### Films with (100) faces: mean nearest-neighbour distance and surface energy

This table summarises the mean nearest-neighbour distance and surface energy of 8 films with (100) faces. The values are not measured but were calculated with MEAM in LAMMPS 22 Jul 2025.

| crystal | crystal structure | film | mean nearest-neighbour distance (Å) | surface energy (J/m²) |
|---|---|---|---|---|
| Ni2Pd(100) | Immm | 5.2 Å | 2.47 | 1.8 |
| Li2Mg(100) | Cmcm | 9.8 Å | 2.81 | 0.5 |
| CoCu2(100) | I4/mmm | 3.7 Å | 2.44 | 1.6 |
| FeCo(100) | Cmmm | 8.3 Å | 2.41 | 2.5 |
| MnFeNi2(100) | I-4m2 | 5.3 Å | 2.49 | 2.0 |
| Fe4Co(100) | C2/m | 5.7 Å | 2.41 | 2.5 |
| CrNi3(100) | I4/mmm | 5.2 Å | 2.44 | 1.9 |
| NiCu5(100) | C2/m | 8.2 Å | 2.49 | 1.2 |

The table shows a broad inverse tendency: where the mean nearest-neighbour distance is larger, the surface energy is usually lower. One departure concerns MnFeNi2(100) and CoCu2(100). With a mean nearest-neighbour distance of 2.49 Å, MnFeNi2(100) exceeds CoCu2(100) (2.44 Å), while its surface energy, at 2.0 J/m², is higher than that of CoCu2(100), at 1.6 J/m².